# Table of c-axis phonon-limited resistivity at 300 K, Drude plasma energy, electron–phonon coupling constant and volume per atom for crystals of two elements

The c-axis phonon-limited resistivity at 300 K, Drude plasma energy, electron–phonon coupling constant and volume per atom shown here for 9 crystals of two elements come from PBEsol calculations run in the unnamed code.

| crystal | structure | c-axis phonon-limited resistivity at 300 K (μΩ cm) | Drude plasma energy (eV) | electron–phonon coupling λ | volume per atom (Å³) |
|---|---|---|---|---|---|
| PtIr3 | P-6m2 | 15 | 7.6 | 0.7 | 14.369 |
| Nb2W | I4/mmm | 11 | 7.8 | 0.6 | 16.805 |
| AgPt5 | P4/mmm | 22 | 6.1 | 0.5 | 15.261 |
| CaSi2 | I4_1/amd | 43 | 4.0 | 0.4 | 19.983 |
| PtRu3 | P-6m2 | 16 | 6.9 | 0.4 | 13.774 |
| Ta2Si | I4/mcm | 28 | 3.4 | 0.4 | 15.816 |
| Al2Mo | P4/mmm | 24 | 3.9 | 0.3 | 18.702 |
| CuRh | P-3m1 | 11 | 6.2 | 0.3 | 12.661 |
| Cu5Ag | P4/mmm | 2 | 8.5 | 0.1 | 12.257 |

With 19.983 Å³, CaSi2 has the largest volume per atom listed, while Cu5Ag has the smallest at 12.257 Å³. In most cases, the crystals whose c-axis phonon-limited resistivity at 300 K is higher also have a larger volume per atom. Compared with Nb2W, PtRu3 has the higher c-axis phonon-limited resistivity at 300 K (16 μΩ cm against 11 μΩ cm), yet its volume per atom, at 13.774 Å³ against 16.805 Å³, is smaller.